This table holds calculated maximum zone-centre phonon frequency without LO shift and Drude plasma energy for 11 crystals that contain copper. The method was r2SCAN, and the program was the unnamed code.

| crystal | structure | max. phonon at Γ, no LO shift (cm⁻¹) | Drude plasma energy (eV) |
|---|---|---|---|
| Cu3Pd | I4/mmm | 244.36 | 7.26 |
| AlCu2Ag | P-3m1 | 323.16 | 7.13 |
| Al2CuAu | P3m1 | 347.14 | 6.72 |
| CuAgSb2 | P-3m1 | 171.30 | 6.55 |
| CuPtIrRu | P3m1 | 258.75 | 6.32 |
| NiCu2Pt | I4/mmm | 247.56 | 6.01 |
| CuPtIrRu | P4mm | 253.34 | 5.93 |
| Nb2CuRu | I4/mmm | 246.60 | 5.67 |
| Cu2PtRh | P4mm | 244.37 | 5.52 |
| TiCuAg | P3m1 | 239.17 | 4.58 |
| TiAl2Cu | P3m1 | 331.89 | 3.54 |

Drude plasma energy ranges from 3.54 eV for TiAl2Cu to 7.26 eV for Cu3Pd. No clear link between maximum zone-centre phonon frequency without LO shift and Drude plasma energy appears here. The maximum zone-centre phonon frequency without LO shift hardly separates Cu3Pd (244.36 cm⁻¹) from Cu2PtRh (244.37 cm⁻¹). Their Drude plasma energies, 7.26 eV and 5.52 eV, are clearly apart.